Here I report calculated maximum shift of a host atom and outward shift of the neighbours for 9 point defects in crystals that contain sulfur. All values come from r2SCAN calculations carried out in VASP 6.6.1.

| crystal | crystal structure | defect | max. shift of a host atom (Å) | mean outward shift of neighbours (Å) |
|---|---|---|---|---|
| ZnHgSeS | R3m | S vacancy, cell of 27 atoms | 1.9 | 0.0 |
| ZrSnSe2S2 | P-4 | Sn vacancy (next to 4 S), cell of 23 atoms | 1.2 | -0.9 |
| Mg4CdS5 | R3m | S vacancy (site 4 of 5), cell of 29 atoms | 0.8 | -0.3 |
| Cd5Se2S3 | R3m | Cd-on-Se antisite (site 1 of 2), cell of 30 atoms | 0.4 | 0.1 |
| ZrSeS | Imma | S vacancy, cell of 23 atoms | 0.4 | 0.3 |
| Cd5HgSeS5 | P3m1 | Cd vacancy (site 1 of 5), cell of 35 atoms | 0.2 | -0.1 |
| PtSn3SeS7 | R3m | Pt-on-Sn antisite, cell of 24 atoms | 0.2 | -0.2 |
| CoSbS | P2_13 | S-on-Sb antisite, cell of 24 atoms | 0.2 | -0.2 |
| ZrSiS | P4/nmm | Si vacancy, cell of 23 atoms | 0.1 | 0.0 |

Sorting the crystals by outward shift of the neighbours reveals no clear pattern in the maximum shift of a host atom.